Point defects in crystals that contain gallium compared by outward shift of the neighbours and defect formation energy

The table below gathers 8 point defects in crystals that contain gallium and gives their outward shift of the neighbours and defect formation energy, all calculated with MACE-MPA-0 in MACE 0.3.16.

| crystal | crystal structure | defect | mean outward shift of neighbours (Å) | defect formation energy (eV) |
|---|---|---|---|---|
| Al5GaSb6 | Cm | Sb vacancy (site 6 of 6), cell of 35 atoms | −0.30 | 3.1 |
| GaMo3 | Pm-3n | Mo-on-Ga antisite, cell of 32 atoms | 0.02 | 0.4 |
| AlGa4As5 | Imm2 | Ga-on-As antisite (next to 4 Ga), cell of 30 atoms | −0.01 | 1.3 |
| Ga2SeS | – | Ga vacancy (next to 1 Ga, 2 S and 1 Se), sheet, cell of 35 atoms | −0.28 | 2.2 |
| GaIn4As2P3 | R3m | In-on-P antisite (site 1 of 3), cell of 30 atoms | 0.15 | 1.1 |
| AlGaSbAs | R3m | Ga-on-As antisite, cell of 28 atoms | −0.02 | 1.2 |
| GaBAs2 | R3m | As-on-Ga antisite, cell of 28 atoms | 0.08 | 1.0 |
| GaAlP2 | R3m | Al-on-Ga antisite (site 1 of 2), −2.4% biaxial strain in the (0001) plane, cell of 32 atoms | 0.00 | −0.4 |

The Sb vacancy in Al5GaSb6 has the smallest outward shift of the neighbours in the table (−0.30 Å), and the In-on-P antisite in GaIn4As2P3 the largest (0.15 Å). The defect formation energy and the outward shift of the neighbours tend to pull in opposite directions: where the defect formation energy is higher, the outward shift of the neighbours is usually smaller. The comparison between the In-on-P antisite in GaIn4As2P3 and the Al-on-Ga antisite in GaAlP2 breaks the pattern. The defect formation energy is 1.1 eV for the In-on-P antisite in GaIn4As2P3 and −0.4 eV for the Al-on-Ga antisite in GaAlP2, but the outward shift of the neighbours of the In-on-P antisite in GaIn4As2P3, 0.15 Å, is larger than the 0.00 Å found for the Al-on-Ga antisite in GaAlP2. Among the 4 entries that contain arsenic, the mean outward shift of the neighbours is 0.05 Å, while for the others it is −0.14 Å. Here the defects carry no charge, and their energies are calculated for exchange of atoms with the pure elements.